For 13 films with (001) faces, I calculated the surface energy and electron affinity with WC in SIESTA, and the results are in the table below.

| crystal | crystal structure | film | surface energy (J/m²) | electron affinity (eV) |
|---|---|---|---|---|
| CO2(001) | P4_12_12 | 9.9 Å | −0.15 | 3.6 |
| PbTe(001) | rock salt | 16.1 Å | 0.28 | 3.8 |
| PbS(001) | rock salt | 15.0 Å | 0.32 | 3.6 |
| WPbO4(001) | I4_1/a | 11.9 Å | 0.32 | 4.1 |
| CdSb(001) | Pbca | 17.1 Å | 0.35 | 4.0 |
| BaO(001) | rock salt | 13.7 Å | 0.53 | 0.5 |
| Ba2SnO4(001) | I4/mmm | 13.4 Å | 0.63 | 0.9 |
| La4Y2O9(001) | C2/m | 8.8 Å | 0.74 | 0.8 |
| LaNbO4(001) | I4_1/a | 8.6 Å | 0.77 | 3.0 |
| CrO2(001) | P4_2/mnm | 5.8 Å | 1.54 | 5.5 |
| LiAlO2(001) | P4_12_12 | 4.7 Å | 1.84 | 2.6 |
| Ta3N5(001) | Cmcm | 10.2 Å | 1.94 | 3.5 |
| SnO2(001) | rutile | 4.8 Å | 2.13 | 5.9 |

I can't see any clear relation between the electron affinity and the surface energy in this table. In terms of surface energy, the range runs from −0.15 J/m² for CO2(001) up to 2.13 J/m² for SnO2(001).